The table below lists formation energy and band gap for 13 crystals of space group P2_1/m that contain sulfur, calculated with r2SCAN+D3(BJ) in GPAW. Unlike the other columns, mean atomic mass follows from the formula and was not calculated.

| crystal | formation energy (eV/atom) | mean atomic mass (u) | band gap (eV) |
|---|---|---|---|
| ZrTe2S | -1.04 | 95 | 0.0 |
| ReMoS4 | -0.78 | 68 | 0.0 |
| PtSeS | -0.47 | 102 | 0.3 |
| ZrTiSe2S2 | -1.57 | 60 | 0.3 |
| Sb4Te3S3 | -0.22 | 97 | 0.6 |
| Mo2SeS3 | -0.99 | 61 | 0.9 |
| Mo2TeSe2S | -0.71 | 85 | 0.9 |
| Sb4Se3S3 | -0.34 | 82 | 1.0 |
| W2Se3S | -0.72 | 106 | 1.1 |
| W2SeS3 | -0.91 | 90 | 1.1 |
| Sn2SeS3 | -0.56 | 69 | 1.3 |
| ZrS3 | -1.54 | 47 | 1.5 |
| SbAsS2I2 | -0.43 | 86 | 1.7 |

The formation energy of ZrTiSe2S2 (-1.57 eV/atom) is close to that of ZrS3 (-1.54 eV/atom). Their band gap values, 0.3 eV and 1.5 eV, are not. Knowing the formation energy of a crystal here tells you little about its band gap.